## Calculated densities of states near the Fermi level of crystals that contain titanium

The densities of states near the Fermi level in this table rest on calculations with PBEsol in FLEUR MaX-R8.1 and cover 8 crystals that contain titanium. Before these calculations, a relaxation with r2SCAN fixed the crystal structures. The formula of each crystal fixes its mean atomic mass, so this column is not a calculated result.

```
crystal     structure  mean atomic mass (u)  DOS within 0.2 eV of the Fermi level (states/eV per atom)
HfTiNb2Si4         Pm                 65.56                                                      0.490
ZrTi3Si3Ge         Pm                 48.96                                                      0.387
LaTiSO2        P4/mmm                 50.17                                                      0.391
Ti3Sn        P6_3/mmc                 65.58                                                      1.110
Ti3Nb2N5       I4/mmm                 39.94                                                      0.448
TiVSi2Ge2        F222                 50.04                                                      0.359
TiFeO3            R3c                 30.34                                                      0.524
TiTa2MoSi4       Pmm2                 77.26                                                      0.440
```

No clear pattern connects the densities of states near the Fermi level in this table with the mean atomic masses.